### Properties of crystals that contain arsenic: formation energy and volume per atom

Using MACE 0.3.16, the formation energy and volume per atom of 7 crystals that contain arsenic were calculated with MACE-MPA-0. The results are tabulated below. Whether all of these crystals can be made is not shown by calculations of this kind, and some exist only on paper.

| crystal | formation energy (eV/atom) | volume per atom (Å³) |
|---|---|---|
| NbSb2AsO10 (Amm2) | -1.61 | 16.199 |
| AgAsO3 (R-3c) | -0.77 | 15.928 |
| Al4Ga2As5P (P3m1) | -0.46 | 23.097 |
| AlGa2As3 (Cm) | -0.40 | 23.561 |
| AlGaIn2As4 (Pm) | -0.31 | 26.644 |
| Ga5In3As8 (Cm) | -0.29 | 25.923 |
| In5SbAs4 (Cm) | -0.21 | 30.939 |

The largest volume per atom in the table is found for In5SbAs4 (30.939 Å³), the smallest for AgAsO3 (15.928 Å³). In general, the formation energy is higher where the volume per atom is larger. An exception is seen for NbSb2AsO10 and AgAsO3: NbSb2AsO10 has the larger volume per atom of the two (16.199 Å³ against 15.928 Å³), yet its formation energy is lower (-1.61 eV/atom against -0.77 eV/atom). Values of formation energy of -1.61 eV/atom for NbSb2AsO10 and -0.77 eV/atom for AgAsO3 are found, despite nearly equal values of volume per atom of 16.199 Å³ and 15.928 Å³.